This table collects calculated values for 12 point defects in crystals that contain titanium. The properties shown are defect formation energy, density of states near the Fermi level and outward shift of the neighbours, and every value comes from PBEsol calculations in the unnamed code.

| crystal | crystal structure | defect | defect formation energy (eV) | DOS within 0.4 eV of the Fermi level (states/eV per atom) | mean outward shift of neighbours (Å) |
|---|---|---|---|---|---|
| Ti3Pd3Pt2Si8 | Pm | Pt-on-Pd antisite (6-fold site), cell of 32 atoms | -0.305 | 0.462 | 0.00 |
| Zr2Ti2Si3Ge | Pm | Si-on-Ge antisite, cell of 32 atoms | -0.281 | 0.406 | -0.03 |
| ZrTiSi2 | Pmn2_1 | Zr-on-Ti antisite, cell of 32 atoms | -0.186 | 0.354 | 0.05 |
| Hf4Ti3IrSi8 | Pm | Hf-on-Ti antisite (site 1 of 3), cell of 32 atoms | -0.036 | 0.429 | 0.05 |
| HfTiIr2Si4 | Pm | Hf vacancy, cell of 31 atoms | 1.269 | 0.508 | -0.13 |
| Ti7NbN8 | C2/m | N vacancy (site 4 of 4), cell of 31 atoms | 2.387 | 0.419 | 0.04 |
| TiMoN2 | C2/m | Mo vacancy (site 3 of 3), cell of 31 atoms | 2.472 | 0.429 | 0.05 |
| Ti3Ta3Al2C4 | P3m1 | C vacancy (site 2 of 4), cell of 47 atoms | 2.668 | 0.403 | 0.05 |
| Ti7WC4 | R3m | C vacancy (next to 5 Ti and 1 W), cell of 23 atoms | 2.804 | 0.710 | 0.01 |
| Ti6CN5 | C2/m | N vacancy (site 3 of 3), cell of 23 atoms | 2.938 | 0.378 | 0.07 |
| Ti3CN2 | C2/m | Ti vacancy (site 2 of 4), cell of 35 atoms | 5.199 | 0.286 | 0.07 |
| Hf3TiC4 | C2/m | Hf vacancy (site 2 of 2), cell of 31 atoms | 9.347 | 0.275 | 0.09 |

The crystal with the highest defect formation energy is the Hf vacancy in Hf3TiC4 (9.347 eV), and the one with the lowest defect formation energy is the Pt-on-Pd antisite in Ti3Pd3Pt2Si8 (-0.305 eV). The outward shift of the neighbours and the defect formation energy tend to go together here. In most cases, a crystal whose outward shift of the neighbours is larger also has a defect formation energy that is higher, although there can be exceptions.

The Zr-on-Ti antisite in ZrTiSi2 does not follow this pattern. Its outward shift of the neighbours of 0.05 Å is larger than the 0.01 Å of the C vacancy in Ti7WC4, yet its defect formation energy, -0.186 eV, is lower than that of the C vacancy in Ti7WC4 (2.804 eV). We can split the table into two groups. The 5 crystals that contain silicon have an average defect formation energy of 0.092 eV, and the other crystals average 3.974 eV. All defects in this section are neutral. Their energies refer to atoms being exchanged with the pure elements.